Calculated Fermi velocity and net spin moment per atom of crystals that contain tin

The 8 crystals that contain tin in the table below are compared by their Fermi velocity and net spin moment per atom, which were computed with FLEUR at the PBEsol level. These calculations start from crystal structures which had been relaxed with PBE beforehand. The mean atomic mass is included for comparison, and it is obtained from the chemical formula rather than from the calculations.

```
crystal           mean atomic mass (u)  mean Fermi velocity (×10⁵ m/s)  net moment per atom (μB)
GaCo2Sn (P4/mmm)                    77                           4.312                     0.332
AlCoRuSn (P4mm)                     76                           3.913                     0.085
CoCu2Sn (P4/mmm)                    76                           3.502                     0.038
Fe3Sn (Fm-3m)                       72                           3.301                     1.631
MnCoNiSn (F-43m)                    73                           3.200                     1.240
FeSn2 (P4/mmm)                      98                           2.685                     0.540
TiSn (P-3m1)                        83                           2.475                     0.500
EuSnN2 (P3m1)                       75                           0.878                     1.649
```

The Fermi velocity ranges from 0.878 ×10⁵ m/s for EuSnN2, which has the lowest Fermi velocity, up to 4.312 ×10⁵ m/s for GaCo2Sn, which has the highest Fermi velocity. In most cases, the crystals with a larger net spin moment per atom are the ones whose Fermi velocity is lower, so the two properties tend to change in opposite directions.

When Fe3Sn and TiSn are compared, the tendency is reversed: Fe3Sn has the larger net spin moment per atom, 1.631 μB against 0.500 μB, yet its Fermi velocity is higher, 3.301 ×10⁵ m/s against 2.475 ×10⁵ m/s. The crystals GaCo2Sn and CoCu2Sn break the pattern as well, since GaCo2Sn combines the larger net spin moment per atom of the two (0.332 μB vs. 0.038 μB) with a higher Fermi velocity (4.312 ×10⁵ m/s vs. 3.502 ×10⁵ m/s). The mean Fermi velocity of the other crystals is 2.335 ×10⁵ m/s, while the 4 that contain cobalt reach a mean of 3.732 ×10⁵ m/s.